Using SIESTA with LDA, I calculated the work function and density of states near the Fermi level of 12 films with (010) faces, and these are the values. The geometries used here had been relaxed with PBE in advance.

```
crystal           crystal structure                     film  work function (eV)  DOS within 0.2 eV of the Fermi level (states/eV per atom)
Ni2AgAu(010)                   C2/m                    4.2 Å                 4.9                                                        1.3
Ti2Ta3W5(010)                     –  12 Å, Ti at the surface                 4.3                                                        1.2
TaNb3O8(010)                   Cmmm                    3.5 Å                 5.7                                                        0.6
Ba6AlIn2As3(010)                  –   8 Å, In at the surface                 2.1                                                        1.0
TiWSi2(010)                   P-6m2                    8.9 Å                 3.8                                                        0.8
ZrTiN(010)                     Cmmm                   15.4 Å                 2.9                                                        0.8
MnZnPd4(010)                 P2_1/m                    4.1 Å                 4.9                                                        0.4
LiZrNbCu(010)                  Pmm2                   19.5 Å                 3.7                                                        0.9
TiNbB2(010)                    Amm2                    8.2 Å                 3.7                                                        0.7
TiTaSi4(010)                 P2_1/m                    3.6 Å                 4.4                                                        0.6
Hf2TiCN2(010)                  Imm2                    9.0 Å                 3.0                                                        0.3
PtIrSi2(010)                 Pmc2_1                    6.1 Å                 3.8                                                        0.4
```

At the top of the range in density of states near the Fermi level is Ni2AgAu(010) with 1.3 states/eV per atom, at the bottom Hf2TiCN2(010) with 0.3 states/eV per atom. In this table I see no clear relation between the work function and the density of states near the Fermi level.